**The density and volume per atom of crystals of space group I4/mmm from calculation**

I ran r2SCAN calculations in VASP for 10 crystals of space group I4/mmm, and the table gives their density and volume per atom. Mean atomic masses are taken from the formulas and are not calculated results.

| crystal | density (g/cm³) | mean atomic mass (u) | volume per atom (Å³) |
|---|---|---|---|
| HfH2 | 11.7 | 60.2 | 8.6 |
| SrMg3O4 | 4.0 | 28.1 | 11.7 |
| NaH | 1.4 | 12.0 | 13.8 |
| Ta3N | 15.1 | 139.2 | 15.3 |
| CaAl2Cu2 | 4.0 | 44.2 | 18.2 |
| Ga3Se | 5.9 | 72.0 | 20.3 |
| Zr | 6.5 | 91.2 | 23.3 |
| Sb | 7.2 | 121.8 | 28.2 |
| CsAuBr3 | 5.4 | 113.9 | 34.9 |
| Rb | 1.5 | 85.5 | 94.5 |

At the top of the density range is Ta3N with 15.1 g/cm³, and at the bottom is NaH with 1.4 g/cm³. Crystals with a higher density mostly have a higher mean atomic mass as well. Against this trend, HfH2 has a mean atomic mass of 60.2 u, which is lower than the 113.9 u of CsAuBr3, although its density of 11.7 g/cm³ is higher than the 5.4 g/cm³ of CsAuBr3. Although the atoms of CsAuBr3 are heavier, it is less dense than HfH2. The reason is the volume per atom: 34.9 Å³ for CsAuBr3 against 8.6 Å³ for HfH2.